# Crystals of space group I4/mmm, calculated elastic constant C13, elastic constant C12 and density

Listed are 18 crystals of space group I4/mmm with their elastic constant C13, elastic constant C12 and density, as calculated with PET-MAD-S 1.6 in UPET.

| crystal | C13 (GPa) | C12 (GPa) | density (g/cm³) |
|---|---|---|---|
| Na4LiH5 | 8.1 | 3.72 | 1.37 |
| Ba2ZnH6 | 25.9 | 4.28 | 4.71 |
| K2MgCl2F2 | 18.8 | 8.13 | 2.15 |
| Ca2Bi | 13.9 | 13.36 | 4.87 |
| Ti2Al12WMo | 37.7 | 25.07 | 4.81 |
| K2MgF4 | 28.6 | 27.04 | 2.89 |
| Hg5Te4S | 37.8 | 37.12 | 9.41 |
| ZnPb2TeSe2 | 21.9 | 38.42 | 7.65 |
| Sn5Te4S | 7.7 | 43.22 | 6.06 |
| InCuSn | 42.6 | 47.52 | 7.81 |
| Ti2AlCu | 109.5 | 65.66 | 5.21 |
| Ta3NbC4 | 76.9 | 78.48 | 12.73 |
| InAu3Sb2 | 47.2 | 85.58 | 11.26 |
| Ta2NbW5 | 140.8 | 129.43 | 17.13 |
| Ta3NbRu4 | 169.7 | 176.37 | 13.64 |
| Nb2V3C5 | 95.3 | 211.86 | 6.58 |
| Hf4WN5 | 104.7 | 253.09 | 14.19 |
| Ta2W3CN4 | 204.4 | 331.05 | 15.22 |

A higher density generally goes with a higher elastic constant C12 in this set. Hg5Te4S departs from this. Its density is higher than that of Ti2AlCu (9.41 g/cm³ against 5.21 g/cm³), yet its elastic constant C12 is lower (37.12 GPa against 65.66 GPa). A further deviation concerns Ta3NbC4 and Nb2V3C5. Although Ta3NbC4 has the higher density (12.73 g/cm³, compared with 6.58 g/cm³ for Nb2V3C5), its elastic constant C12 is lower, at 78.48 GPa compared with 211.86 GPa for Nb2V3C5. The density ranges from 1.37 g/cm³ for Na4LiH5 to 17.13 g/cm³ for Ta2NbW5. The 4 crystals that contain tantalum have a mean density of 14.68 g/cm³, the others one of 6.35 g/cm³.